### The maximum zone-centre phonon frequency without LO shift, elastic constant C11 and Debye temperature of crystals of two elements

The table below lists the maximum zone-centre phonon frequency without LO shift, elastic constant C11 and Debye temperature of 11 crystals of two elements, calculated with PBEsol in the unnamed plane-wave code.

```
crystal     structure  max. phonon at Γ, no LO shift (cm⁻¹)  C11 (GPa)  elastic Debye temperature (K)
Th2Pd          I4/mcm                                 148.7     143.02                            159
Cd2Si    antifluorite                                 191.1      84.53                            198
LuAu        CsCl type                                  90.0     153.18                            204
InAs        rock salt                                 122.4     152.42                            240
NbPt3      Cu3Au type                                 170.3     383.30                            298
Pt3Ru2           R-3m                                 270.3     548.34                            355
Cu7Rh           Fm-3m                                 283.2     220.73                            361
TaPd3          I4/mmm                                 218.0     322.43                            363
HfNi2     cubic Laves                                 359.6     307.69                            386
Y2O3             R-3c                                 577.5     269.81                            481
Ga4C3            R-3m                                 672.6     323.23                            585
```

For most pairs of crystals, the one with the higher Debye temperature also has the higher maximum zone-centre phonon frequency without LO shift. The comparison of LuAu with Th2Pd departs from the trend: the Debye temperature is 204 K for LuAu and 159 K for Th2Pd, but the maximum zone-centre phonon frequency without LO shift is 90.0 cm⁻¹ and 148.7 cm⁻¹, so LuAu has the lower value. Of all entries, Ga4C3 shows the highest Debye temperature and Th2Pd the lowest, with values of 585 K and 159 K.